**Band gap and volume per atom computed for crystals that contain scandium**

VASP 6.6.1 was used to calculate band gap and volume per atom at the PBEsol level for 7 crystals that contain scandium, and the table reports the values obtained.

\begin{tabular}{lrr}
\hline
crystal & band gap (eV) & volume per atom (Å³) \\
\hline
ScV2IN2 (P-6m2) & 0.00 & 13.6 \\
ScAl2InAs4 (P4/mmm) & 0.00 & 19.9 \\
ScIn5N6 (Cm) & 0.43 & 15.3 \\
Sc3InN4 (P-6m2) & 1.28 & 13.6 \\
ScAl2Ga3N6 (P3m1) & 2.62 & 11.5 \\
RbScH8N4 (P4/n) & 3.07 & 10.5 \\
Lu2YSc3O9 (P3m1) & 3.35 & 11.8 \\
\hline
\end{tabular}

On the whole, volume per atom decreases as band gap increases. Entries with a larger band gap mostly show a smaller volume per atom. ScIn5N6 and ScV2IN2 deviate from this tendency. ScIn5N6 has the larger band gap of the two (0.43 eV against 0.00 eV), yet its volume per atom is larger than that of ScV2IN2 (15.3 Å³ against 13.6 Å³). The largest value of volume per atom is found for ScAl2InAs4, the smallest for RbScH8N4. The two values are 19.9 Å³ and 10.5 Å³.

PBEsol usually underestimates band gaps relative to measurement. These results do not establish that all listed crystals can be made, and some of them exist only on paper.